Table of density of states near the Fermi level and change in volume per atom for point defects in crystals that contain sulfur

Calculated values of density of states near the Fermi level and change in volume per atom are tabulated for 15 point defects in crystals that contain sulfur. The method is PBE+D3(BJ) and the unnamed program.

| crystal | crystal structure | defect | DOS within 0.4 eV of the Fermi level (states/eV per atom) | change in volume (%) |
|---|---|---|---|---|
| NbMoS4 | P-6m2 | 25% N, +3% biaxial strain in the (0001) plane | 0.14 | −7.9 |
| NbW2Se2S4 | Cm | 8.33% Cl | 0.23 | 0.4 |
| Hf2Te2SeS | Cm | I-doped, cell of 24 atoms | 0.24 | 1.7 |
| HfNbSnS6 | P3m1 | Se-doped, cell of 36 atoms | 0.24 | 0.6 |
| GeSeS | P3m1 | 5.56% P | 0.24 | −0.6 |
| NbWSe2S2 | P3m1 | 25% Bi | 0.31 | 2.6 |
| NbWS4 | P-6m2 | 25% Ta | 0.35 | 0.1 |
| LiTi3S6 | P-3m1 | V-doped, cell of 40 atoms | 0.37 | −0.3 |
| Zr2TeS3 | P3m1 | 8.33% P, +3% biaxial strain in the (0001) plane | 0.39 | 0.4 |
| VMoS4 | P-3m1 | 12.5% Br | 0.46 | 2.3 |
| TiReMo2S8 | Pmm2 | P-doped, cell of 24 atoms | 0.47 | −0.6 |
| Pd2Te2SeS | P3m1 | N-doped, cell of 36 atoms | 0.47 | −1.8 |
| NbSbS4 | P-6m2 | 8.33% W | 0.51 | −0.1 |
| Cu2TeS | P4mm | 6.25% Sb | 0.53 | 1.0 |
| TaMoS4 | P-6m2 | 25% Cl | 0.70 | 1.1 |

Across this table, the density of states near the Fermi level gives no clear guide to the change in volume per atom. TaMoS4 with 25% Cl has the highest density of states near the Fermi level in the table (0.70 states/eV per atom) and NbMoS4 with 25% N the lowest (0.14 states/eV per atom).